Table of gap between filled and empty levels, maximum shift of a host atom and outward shift of the neighbours for point defects in crystals that contain caesium

The table lists the calculated gap between filled and empty levels, maximum shift of a host atom and outward shift of the neighbours of 9 point defects in crystals that contain caesium, obtained with PBEsol in VASP 6.6.1.

| crystal | crystal structure | defect | gap between filled and empty levels (eV) | max. shift of a host atom (Å) | mean outward shift of neighbours (Å) |
|---|---|---|---|---|---|
| CsTlICl | P4mm | I vacancy, cell of 31 atoms | 0.000 | 0.138 | -0.103 |
| CsKNiF6 | F-43m | K vacancy, cell of 35 atoms | 0.000 | 0.165 | 0.151 |
| CsAsSe2 | P2_1/c | As vacancy (site 1 of 2), cell of 31 atoms | 0.000 | 2.233 | -0.796 |
| Cs2Mg2I3Br3 | P-6m2 | Cs vacancy (site 1 of 2), cell of 29 atoms | 0.000 | 0.136 | 0.056 |
| CsCl | rock salt | Cl vacancy, cell of 31 atoms | 0.133 | 0.036 | 0.036 |
| CsI | rock salt | Cs-on-I antisite, cell of 32 atoms | 0.359 | 0.272 | 0.272 |
| CsRbSnBr6 | F-43m | Sn vacancy, cell of 35 atoms | 0.391 | 0.759 | -0.133 |
| Cs2AgSbCl6 | Fm-3m | Ag-on-Cs antisite, cell of 30 atoms | 1.248 | 0.959 | -0.039 |
| Cs2RbI3 | I4/mmm | Cs-on-Rb antisite, cell of 30 atoms | 3.853 | 0.098 | 0.086 |

For these crystals, gap between filled and empty levels and outward shift of the neighbours are not clearly related.